Table 1 gives calculated values of density of states near the Fermi level and maximum atomic spin moment for 6 films with (111) faces. The calculations used PW91 and were run in FLEUR. Before these calculations, all structures had been relaxed with PBEsol.

```
crystal,crystal structure,film,DOS within 0.2 eV of the Fermi level (states/eV per atom),max. spin moment of an atom (μB)
Ni2Rh3(111),–,"11 Å, Ni at the surface",1.787,0.6
FeNi3(111),Cu3Au type,4.0 Å,1.076,2.8
CoCu3(111),Cu3Au type,6.1 Å,1.043,1.4
CoPd(111),–,"8 Å, Pd at the surface",0.855,1.8
Co(111),–,"8 Å, Co at the surface",0.758,1.7
CoAu(111),–,"8 Å, Au at the surface",0.412,1.7
```

The maximum atomic spin moment ranges from 0.6 μB for Ni2Rh3(111) to 2.8 μB for FeNi3(111). No systematic trend links the maximum atomic spin moment to the density of states near the Fermi level in this set.